**Computed minimum direct gap, refractive index and maximum zone-centre phonon frequency without LO shift for crystals of space group P6_3mc that contain oxygen**

The table lists the minimum direct gap, refractive index and maximum zone-centre phonon frequency without LO shift of 9 crystals of space group P6_3mc that contain oxygen, calculated with r2SCAN in the unnamed code.

| crystal | minimum direct gap (eV) | long-wavelength refractive index | max. phonon at Γ, no LO shift (cm⁻¹) |
|---|---|---|---|
| HfGeO4 | 5.2 | 1.488 | 1033 |
| GeSnO4 | 2.9 | 1.524 | 1050 |
| TiGeO4 | 4.9 | 1.586 | 1053 |
| CuCNO | 1.8 | 1.953 | 2409 |
| CaAlAsO | 3.0 | 2.407 | 796 |
| YAlCO | 2.5 | 2.594 | 797 |
| YGaCO | 2.9 | 2.676 | 662 |
| YInCO | 1.4 | 2.739 | 578 |
| YScCO | 1.6 | 2.768 | 645 |

Where the maximum zone-centre phonon frequency without LO shift is higher, the refractive index is mostly lower. CuCNO departs from this tendency: its maximum zone-centre phonon frequency without LO shift is higher than that of HfGeO4 (2409 cm⁻¹ against 1033 cm⁻¹), yet its refractive index is higher (1.953 against 1.488). Replacing one element by the next heavier one in its group lowers the maximum zone-centre phonon frequency without LO shift at each step: YAlCO 797 cm⁻¹, YGaCO 662 cm⁻¹, YInCO 578 cm⁻¹. The maximum zone-centre phonon frequency without LO shift ranges from 578 cm⁻¹ for YInCO to 2409 cm⁻¹ for CuCNO.